**Maximum gap near the Fermi level, distance to the site's neighbours and substitution energy across point defects in crystals that contain phosphorus**

This brief covers 6 point defects in crystals that contain phosphorus. Their maximum gap near the Fermi level, distance to the site's neighbours and substitution energy, as listed in the table, were calculated with PBE+D3 in CP2K 2026.2.

| crystal | crystal structure | defect | max. gap near the Fermi level (eV) | mean distance to neighbours (Å) | substitution energy (eV) |
|---|---|---|---|---|---|
| Al2AsP | R3m | Sn-doped, cell of 28 atoms | 1.43 | 2.65 | 1.981 |
| Al7As6P | Imm2 | Ge-doped, cell of 28 atoms | 0.91 | 2.52 | 1.649 |
| Al4AsP3 | Amm2 | Te-doped, −1.2% biaxial strain in the (001) plane, cell of 32 atoms | 1.02 | 2.64 | 1.203 |
| Al2GaAsP2 | P3m1 | Zn-doped, cell of 24 atoms | 1.24 | 2.43 | 1.101 |
| GaIn2P3 | P3m1 | Ge-doped, cell of 24 atoms | 0.38 | 2.42 | 0.885 |
| Cd2PCl | R3m | Se-doped, +2.4% biaxial strain in the (0001) plane, cell of 28 atoms | 0.51 | 2.70 | 0.253 |

A higher substitution energy is, for the most part, accompanied by a larger maximum gap near the Fermi level. Ge-doped Al7As6P and Zn-doped Al2GaAsP2 run against this tendency. The substitution energy of Ge-doped Al7As6P is higher (1.649 eV against 1.101 eV), yet its maximum gap near the Fermi level is smaller (0.91 eV against 1.24 eV). In terms of substitution energy, Sn-doped Al2AsP (1.981 eV) and Se-doped Cd2PCl (0.253 eV) mark the two ends of the range.